For 14 point defects in crystals that contain arsenic I have computed the change in volume per atom and distance to the site's neighbours with PET-MAD-S 1.6+D3(BJ), using UPET. The results are collected in the table below.

```json
[
  {"crystal": "In6As5N", "crystal structure": "P31m", "defect": "Sn-doped, cell of 36 atoms", "change in volume (%)": 0.3, "mean distance to neighbours (Å)": 2.141},
  {"crystal": "MgGeAs2", "crystal structure": "I-42d", "defect": "Si-doped, cell of 32 atoms", "change in volume (%)": -0.7, "mean distance to neighbours (Å)": 2.355},
  {"crystal": "AlGa4As2P3", "crystal structure": "Imm2", "defect": "25% Ge", "change in volume (%)": 1.0, "mean distance to neighbours (Å)": 2.384},
  {"crystal": "AlGaSbAs", "crystal structure": "P3m1", "defect": "Ge-doped, −2% biaxial strain in the (0001) plane, cell of 36 atoms", "change in volume (%)": -0.5, "mean distance to neighbours (Å)": 2.397},
  {"crystal": "Al3Ga3Sb5As", "crystal structure": "Cm", "defect": "Ge-doped, cell of 24 atoms", "change in volume (%)": -2.0, "mean distance to neighbours (Å)": 2.433},
  {"crystal": "GaAl3As4", "crystal structure": "P-43m", "defect": "Zn-doped, cell of 32 atoms", "change in volume (%)": -0.2, "mean distance to neighbours (Å)": 2.436},
  {"crystal": "Mg2AsBr", "crystal structure": "R3m", "defect": "25% S", "change in volume (%)": -2.8, "mean distance to neighbours (Å)": 2.489},
  {"crystal": "Al3Ga2SbAs4", "crystal structure": "R3m", "defect": "Si-doped, cell of 30 atoms", "change in volume (%)": -0.2, "mean distance to neighbours (Å)": 2.489},
  {"crystal": "Ga7InAs8", "crystal structure": "Cm", "defect": "Se-doped, cell of 32 atoms", "change in volume (%)": 0.7, "mean distance to neighbours (Å)": 2.598},
  {"crystal": "Al4Ga4SbAs7", "crystal structure": "Pm", "defect": "Sn-doped, cell of 32 atoms", "change in volume (%)": 1.7, "mean distance to neighbours (Å)": 2.601},
  {"crystal": "Ga3InAs4", "crystal structure": "P3m1", "defect": "Sb-doped, cell of 48 atoms", "change in volume (%)": 1.0, "mean distance to neighbours (Å)": 2.608},
  {"crystal": "AlIn5As6", "crystal structure": "Cm", "defect": "8.33% Sn", "change in volume (%)": 2.1, "mean distance to neighbours (Å)": 2.696},
  {"crystal": "In2AsP", "crystal structure": "P3m1", "defect": "Se-doped, cell of 36 atoms", "change in volume (%)": 1.1, "mean distance to neighbours (Å)": 2.749},
  {"crystal": "SrZn2As2", "crystal structure": "P-3m1", "defect": "Te-doped, cell of 30 atoms", "change in volume (%)": 2.2, "mean distance to neighbours (Å)": 2.802}
]
```

There is a tendency, though not a strict one, for the distance to the site's neighbours to increase with the change in volume per atom. I note an exception in Sn-doped In6As5N and Mg2AsBr with 25% S. Although Sn-doped In6As5N has a larger change in volume per atom (0.3 %) than Mg2AsBr with 25% S (-2.8 %), its distance to the site's neighbours of 2.141 Å is smaller than the 2.489 Å found for Mg2AsBr with 25% S. No crystal in the table exceeds Te-doped SrZn2As2 in change in volume per atom (2.2 %), and none falls below Mg2AsBr with 25% S (-2.8 %).